Table of mean nearest-neighbour distance, effective electron mass and effective hole mass for crystals of space group Pmmn

The following values of mean nearest-neighbour distance, effective electron mass and effective hole mass were obtained from r2SCAN calculations in VASP for 6 crystals of space group Pmmn.

```
crystal    mean nearest-neighbour distance (Å)  electron mass (mₑ)  hole mass (mₑ)
V2O5                                     1.697                2.76           2.581
Ta2O5                                    1.916                0.46           2.150
Nb2O5                                    1.857                0.66           2.138
TiSiGe2O8                                1.833                1.17           1.467
MgZnO2                                   2.105                0.30           1.345
MgSnO2                                   2.139                0.51           0.757
```

The mean nearest-neighbour distance broadly runs against the effective electron mass: where the effective electron mass is larger, the mean nearest-neighbour distance is mostly smaller. One exception concerns MgSnO2 and Ta2O5. The effective electron mass is larger for MgSnO2 (0.51 mₑ) than for Ta2O5 (0.46 mₑ), while the mean nearest-neighbour distance of MgSnO2, at 2.139 Å, is larger than that of Ta2O5, at 1.916 Å. The effective electron mass ranges from 0.30 mₑ for MgZnO2 to 2.76 mₑ for V2O5.